## Table of band gap and effective hole mass for crystals that contain selenium

Using the unnamed code with r2SCAN, we computed band gap and effective hole mass for 10 crystals that contain selenium. The values follow. The geometries come from an earlier PBE relaxation.

| crystal | structure | band gap (eV) | hole mass (mₑ) |
|---|---|---|---|
| KSbSe2 | P2/c | 1.4 | 1.39 |
| BaZnSeO | Pm | 1.3 | 0.66 |
| CdPbSeS | R3m | 1.6 | 0.37 |
| Ga2CdSe4 | I-4 | 1.8 | 0.37 |
| Li2ZnSeO | P4/mmm | 0.7 | 0.35 |
| Bi2Sb2Te5Se | Cm | 0.6 | 0.30 |
| Zn4Te2SeS | Cm | 1.4 | 0.26 |
| ZnCdSe2 | P-4m2 | 1.2 | 0.25 |
| SnPb6Se7 | I4/mmm | 0.4 | 0.16 |
| GeSnTeSe | R3m | 0.5 | 0.12 |

The band gap spans from 0.4 eV for SnPb6Se7 to 1.8 eV for Ga2CdSe4. Crystals whose band gap is larger tend to have a larger effective hole mass as well. This does not hold for Ga2CdSe4 and KSbSe2. Although Ga2CdSe4 has the larger band gap (1.8 eV against 1.4 eV), its effective hole mass of 0.37 mₑ is smaller than the 1.39 mₑ of KSbSe2. Mean band gap: 1.5 eV for the 3 crystals that contain cadmium, 0.9 eV for the others.